For this part of the report, 11 crystals of two elements were calculated with revPBE in GPAW, and their mean nearest-neighbour distance, bulk modulus and elastic constant C11 are given in the table.

```
crystal,structure,mean nearest-neighbour distance (Å),bulk modulus (GPa),C11 (GPa)
AlN,zinc blende,1.92,188,274
MgO,wurtzite,2.01,108,182
SiGe,wurtzite,2.44,71,152
GaAs,zinc blende,2.51,58,95
TiCo,CsCl type,2.60,157,246
InAs,zinc blende,2.70,46,68
Mg2Pt,antifluorite,2.74,65,105
PbS,rock salt,3.03,49,114
ScBi,rock salt,3.04,56,124
PbSe,rock salt,3.13,43,105
PbTe,rock salt,3.31,35,95
```

AlN had the highest elastic constant C11 of all the crystals, 274 GPa, whereas the elastic constant C11 of InAs was the lowest, 68 GPa. I found that a higher elastic constant C11 usually went together with a higher bulk modulus. The trend was broken by PbS and GaAs: although the elastic constant C11 of PbS (114 GPa) was higher than that of GaAs (95 GPa), its bulk modulus (49 GPa) was lower than that of GaAs (58 GPa). Another exception was ScBi compared with Mg2Pt. With 124 GPa, ScBi had the higher elastic constant C11 (against 105 GPa for Mg2Pt), yet we obtained a lower bulk modulus for ScBi, 56 GPa against 65 GPa. The elastic constant C11 decreased steadily along the series PbS 114 GPa, PbSe 105 GPa, PbTe 95 GPa, in which one element moved down its group.